Below are 10 crystals of space group P4/mmm. For each, the table gives mean nearest-neighbour distance, shear modulus and Debye temperature as calculated with r2SCAN in the unnamed plane-wave code.

```
crystal     mean nearest-neighbour distance (Å)  shear modulus (GPa)  elastic Debye temperature (K)
HfV3N4                                    2.027                157.0                          674.4
Al2RhMo                                   2.643                100.9                          505.7
AlRu2Ge                                   2.583                118.0                          495.6
TiMnCo4Sn2                                2.600                 91.5                          447.9
TiAlIr2                                   2.661                120.0                          410.4
ZrHfSiB                                   2.565                 74.8                          405.5
Ga2Ru                                     2.536                 73.6                          394.6
ZnPt                                      2.662                 72.0                          299.9
Cu2AgRh                                   2.593                 44.7                          292.4
In2TeSe                                   3.025                 23.4                          208.1
```

- The highest shear modulus is that of HfV3N4, at 157.0 GPa. The lowest shear modulus is that of In2TeSe, at 23.4 GPa.
- Debye temperature and shear modulus tend to rise together. Where the Debye temperature is higher, the shear modulus is mostly higher.
- Compare Al2RhMo with TiAlIr2. Al2RhMo has the higher Debye temperature (505.7 K against 410.4 K), but its shear modulus is lower (100.9 GPa against 120.0 GPa).